All values in the table were calculated with PBEsol in VASP and give the density of states near the Fermi level, transverse speed of sound and longitudinal speed of sound of 12 crystals that contain indium.

| crystal | DOS within 0.2 eV of the Fermi level (states/eV per atom) | transverse speed of sound (km/s) | longitudinal speed of sound (km/s) |
|---|---|---|---|
| In2Au (antifluorite) | 0.35 | 1.48 | 3.15 |
| In3NiCu (P3m1) | 0.22 | 2.21 | 4.20 |
| Na2GaIn (F-43m) | 0.22 | 1.78 | 3.26 |
| InAs (NiAs type) | 0.40 | 1.89 | 3.86 |
| Ta3InC (Pm-3m) | 1.35 | 0.78 | 4.02 |
| In3Pb (Cmmm) | 0.42 | 0.87 | 2.51 |
| InPt5P (P4/mmm) | 0.19 | 2.00 | 4.37 |
| In2BSb3 (I-4m2) | 0.14 | 1.93 | 3.77 |
| In2Ni2Au (P3m1) | 0.52 | 1.99 | 4.13 |
| LiInPt2 (P4/mmm) | 0.30 | 2.14 | 4.13 |
| In4As3N (P-43m) | 0.10 | 2.07 | 4.13 |
| Y3InP4 (Pm-3m) | 0.22 | 3.19 | 5.62 |

The longitudinal speed of sound ranges from 2.51 km/s for In3Pb to 5.62 km/s for Y3InP4. As a tendency, a higher transverse speed of sound is found together with a higher longitudinal speed of sound. Compared with Na2GaIn, Ta3InC has the higher longitudinal speed of sound (4.02 km/s against 3.26 km/s), yet its transverse speed of sound is lower, at 0.78 km/s against 1.78 km/s. The same holds for InPt5P and LiInPt2: although the longitudinal speed of sound of InPt5P (4.37 km/s) is higher than that of LiInPt2 (4.13 km/s), the transverse speed of sound of InPt5P (2.00 km/s) is lower than that of LiInPt2 (2.14 km/s).